## Table of calculated distance to the site's neighbours, change in volume per atom and maximum gap near the Fermi level for point defects in crystals that contain selenium

The table lists the calculated distance to the site's neighbours, change in volume per atom and maximum gap near the Fermi level of 16 point defects in crystals that contain selenium. All values were obtained with PBE in VASP 6.6.1.

| crystal | crystal structure | defect | mean distance to neighbours (Å) | change in volume (%) | max. gap near the Fermi level (eV) |
|---|---|---|---|---|---|
| Cd2TeSe | Cm | 16.7% Sb | 2.798 | 1.422 | 0.26 |
| PbSe | rock salt | 6.25% Ag | 3.000 | −2.142 | 0.32 |
| CdPbTeSe | R3m | Br-doped, cell of 28 atoms | 3.249 | 0.266 | 0.33 |
| Zn3Se2S | Imm2 | 25% Sb | 2.611 | 3.708 | 0.38 |
| Pb3TeSeS | P3m1 | P-doped, cell of 24 atoms | 3.011 | −2.565 | 0.47 |
| KNbSe2 | P6_3/mmc | Br-doped, −2% biaxial strain in the (0001) plane, cell of 32 atoms | 2.735 | 0.908 | 0.52 |
| Pb2SeS | R-3m | I-doped, cell of 28 atoms | 3.351 | 2.073 | 0.55 |
| Zn2Cd2SeS3 | Pm | 12.5% In | 2.569 | 1.260 | 0.88 |
| MgZnSeS | Pmm2 | 12.5% As | 2.539 | 0.170 | 1.09 |
| KNaLi2Se2 | P4mm | Sb-doped, cell of 24 atoms | 2.854 | 4.174 | 1.09 |
| GeSnSe4 | I-4 | Ga-doped, cell of 30 atoms | 2.451 | −3.191 | 1.34 |
| Zn2SeS | P-4m2 | Cd-doped, cell of 32 atoms | 2.540 | 1.650 | 1.40 |
| Zn5SeS4 | R3m | 20% Li | 2.545 | −0.170 | 1.67 |
| KAlTeSe | Fmmm | Cd-doped, cell of 32 atoms | 2.784 | 0.939 | 2.06 |
| NbTl3Se4 | I-43m | Ta-doped, cell of 32 atoms | 2.418 | 0.246 | 2.13 |
| Mg2SeS | F-43m | N-doped, cell of 32 atoms | 2.068 | −3.188 | 2.50 |

The maximum gaps near the Fermi level and distances to the site's neighbours in the table are broadly anticorrelated: crystals with a larger maximum gap near the Fermi level mostly show a smaller distance to the site's neighbours. An exception to this trend is I-doped Pb2SeS: its maximum gap near the Fermi level is larger than that of Cd2TeSe with 16.7% Sb (0.55 eV vs 0.26 eV), yet its distance to the site's neighbours is larger (3.351 Å vs 2.798 Å). Another deviation is observed for Cd-doped KAlTeSe and MgZnSeS with 12.5% As. The larger maximum gap near the Fermi level is obtained for Cd-doped KAlTeSe (2.06 eV, against 1.09 eV for MgZnSeS with 12.5% As), but the distance to the site's neighbours of Cd-doped KAlTeSe, 2.784 Å, is larger than the value of 2.539 Å obtained for MgZnSeS with 12.5% As. When the crystals are divided according to whether they contain lead, the mean maximum gap near the Fermi level is 0.42 eV for the 4 that do and 1.28 eV for those that do not.